For 9 crystals that contain magnesium, the table gives the density, volume per atom and band gap as calculated with PBEsol in GPAW. The mean atomic mass follows from the formula alone and was not calculated.

| crystal | structure | mean atomic mass (u) | density (g/cm³) | volume per atom (Å³) | band gap (eV) |
|---|---|---|---|---|---|
| MgPd5P | P4/mmm | 83.9 | 9.392 | 14.84 | 0.0 |
| Mg2Sn2Te3Se3 | Cm | 90.6 | 5.609 | 26.81 | 0.0 |
| MgTi4InC2 | P-6m2 | 44.3 | 4.941 | 14.90 | 0.0 |
| MgCdSe2 | Pmc2_1 | 73.7 | 4.521 | 27.06 | 1.5 |
| MgZnGe2O4 | Pm | 37.4 | 4.508 | 13.77 | 1.7 |
| MgGeN2 | P3m1 | 31.2 | 4.311 | 12.03 | 0.2 |
| BaMgSi | P4/nmm | 63.2 | 3.835 | 27.38 | 0.0 |
| Mg6GaCu | Amm2 | 34.9 | 2.994 | 19.35 | 0.0 |
| LiMg | CsCl type | 15.6 | 1.300 | 19.96 | 0.0 |

Mean atomic mass and density mostly rise together: a higher mean atomic mass usually means a higher density. Not all crystals follow this. BaMgSi has a higher mean atomic mass than MgZnGe2O4 (63.2 u against 37.4 u) but a lower density (3.835 g/cm³ against 4.508 g/cm³). More room per atom (27.38 Å³ for BaMgSi, 13.77 Å³ for MgZnGe2O4) explains why BaMgSi is less dense than MgZnGe2O4 even though its atoms are heavier on average. MgPd5P tops the table in density with 9.392 g/cm³, while LiMg is at the bottom with 1.300 g/cm³. Calculations of this kind do not show whether all of these crystals can be made, and some exist only on paper.